**Crystals of space group P4/mmm compared by densities of states near the Fermi level**

Below are the densities of states near the Fermi level of 11 crystals of space group P4/mmm. The values are results of PBEsol calculations carried out with SIESTA. Before the calculations, the structures were relaxed using LDA. The column of mean atomic mass is derived from the formula of each crystal rather than calculated.

```
crystal     mean atomic mass (u)  DOS within 0.2 eV of the Fermi level (states/eV per atom)
Pt5SiSn                      160                                                        0.1
InPt5Si                      160                                                        0.4
La2AlRuSe6                    88                                                        0.5
MnRh                          79                                                        1.0
MnFeNi6                       58                                                        0.7
ZnCo6GeC2                     52                                                        0.6
La2AlRuO6                     50                                                        0.3
Sr2TiTaO6                     50                                                        0.2
La2ScFeO6                     47                                                        0.4
La2ScTiO6                     47                                                        0.4
Sr2TiNbO6                     41                                                        0.2
```

Comparing the density of states near the Fermi level with the mean atomic mass for these crystals gives no clear relation. The highest density of states near the Fermi level in the table is that of MnRh, 1.0 states/eV per atom, and the lowest is that of Pt5SiSn, 0.1 states/eV per atom. Of the crystals in the table, 5 contain oxygen. Their mean density of states near the Fermi level is 0.3 states/eV per atom, while that of the others is 0.6 states/eV per atom. These results do not indicate whether every listed crystal can be made. Some of the crystals exist only on paper.